The table below contains 9 films with (110) faces that contain ruthenium. For each of them it gives the maximum atomic spin moment and density of states near the Fermi level, which were calculated with PBEsol using GPAW 26.7.0.

\begin{tabular}{lrrrr}
\hline
crystal & crystal structure & film & max. spin moment of an atom (μB) & DOS within 0.2 eV of the Fermi level (states/eV per atom) \\
\hline
FeRu2Sn(110) & Heusler & 6.5 Å & 2.915 & 1.075 \\
TiFeRu2(110) & – & 9 Å, Fe at the surface & 2.914 & 0.800 \\
FeCo2Ru(110) & – & 8 Å, Ru at the surface & 2.776 & 0.961 \\
FePt2Ru(110) & – & 8 Å, Ru at the surface & 2.718 & 1.470 \\
Fe2Ni3Ru(110) & – & 10 Å, Ru at the surface & 2.516 & 1.187 \\
Fe5Ru2(110) & – & 14 Å, Ru at the surface & 2.313 & 1.094 \\
CrRu2Si(110) & Heusler & 8.3 Å & 2.054 & 0.945 \\
AlCo2Ru(110) & – & 8 Å, Ru at the surface & 1.258 & 1.089 \\
V2FeRu(110) & P4/mmm & 4.1 Å & 0.000 & 0.880 \\
\hline
\end{tabular}

There is no clear connection between the density of states near the Fermi level and the maximum atomic spin moment among these crystals. The maximum atomic spin moment ranges from 0.000 μB for V2FeRu(110) to 2.915 μB for FeRu2Sn(110).